The shear modulus and bulk modulus of 13 crystals that contain vanadium were calculated with PET-MAD-S 1.6. The program was UPET. The results are in the table.

| crystal | shear modulus (GPa) | bulk modulus (GPa) |
|---|---|---|
| Zr3VRu3Si2 (P-62m) | 97.89 | 175 |
| ZrV5CN5 (P3m1) | 179.29 | 274 |
| NbV3N5 (Cm) | 115.66 | 160 |
| V2Pb2O7 (Fd-3m) | 58.57 | 147 |
| ScVMo2 (P2/m) | 61.61 | 163 |
| VW3CN3 (P3m1) | 163.07 | 314 |
| V2SeS (C2/m) | 84.07 | 130 |
| Ti2NbVN4 (Cmmm) | 127.70 | 274 |
| NbV2C3 (Immm) | 144.44 | 249 |
| Nb2VCN2 (P3m1) | 193.73 | 266 |
| V5Si (Cmmm) | 64.57 | 175 |
| Na2VBiO6 (R3) | 36.83 | 78 |
| HfTiTaVSi8 (Cm) | 92.77 | 139 |

There is a trend. A higher shear modulus tends to go with a higher bulk modulus. Compare HfTiTaVSi8 and ScVMo2. The shear modulus is higher for HfTiTaVSi8, 92.77 GPa against 61.61 GPa. Still, the bulk modulus of HfTiTaVSi8 is lower, 139 GPa against 163 GPa. The bulk modulus ranges from 78 GPa for Na2VBiO6 to 314 GPa for VW3CN3. The mean bulk modulus is 276 GPa for the 4 crystals that contain carbon. For the others it is 160 GPa.

These calculations do not show whether all of these crystals can be made. Some exist only on paper.